Calculations with PBEsol in GPAW 26.7.0 give the minimum direct gaps of the 11 crystals that contain molybdenum listed in the table below. The crystal structures had been relaxed beforehand with another method, rev-vdW-DF2. The mean atomic mass in the table is not a result of the calculations. It follows directly from the formula.

| crystal | structure | mean atomic mass (u) | minimum direct gap (eV) |
|---|---|---|---|
| WMoTe4 | C2/m | 131.7 | 0.9 |
| WMoTe4 | Pmma | 131.7 | 0.8 |
| W2Mo2Te7Se | P3m1 | 127.6 | 0.8 |
| WMoTe3Se | C2/m | 123.6 | 1.0 |
| Mo2Te3Se | P3m1 | 108.9 | 0.8 |
| MoTeSe | Pm | 100.8 | 0.8 |
| WMo3Te2Se6 | P3m1 | 100.1 | 1.0 |
| WMoSe4 | P-3m1 | 99.3 | 1.3 |
| MoSe2 | P6_3/mmc | 84.6 | 1.4 |
| MoS2 | P6_3/mmc | 53.4 | 1.6 |
| WMoO6 | Pm | 47.0 | 2.1 |

The 7 crystals that contain tellurium have a mean minimum direct gap of 0.9 eV, the others one of 1.6 eV. A larger minimum direct gap mostly goes together with a lower mean atomic mass in this table, although some crystals depart from this. WMoTe4 (C2/m) is an exception: its minimum direct gap is larger than that of Mo2Te3Se (0.9 eV against 0.8 eV), yet its mean atomic mass is higher, 131.7 u against 108.9 u.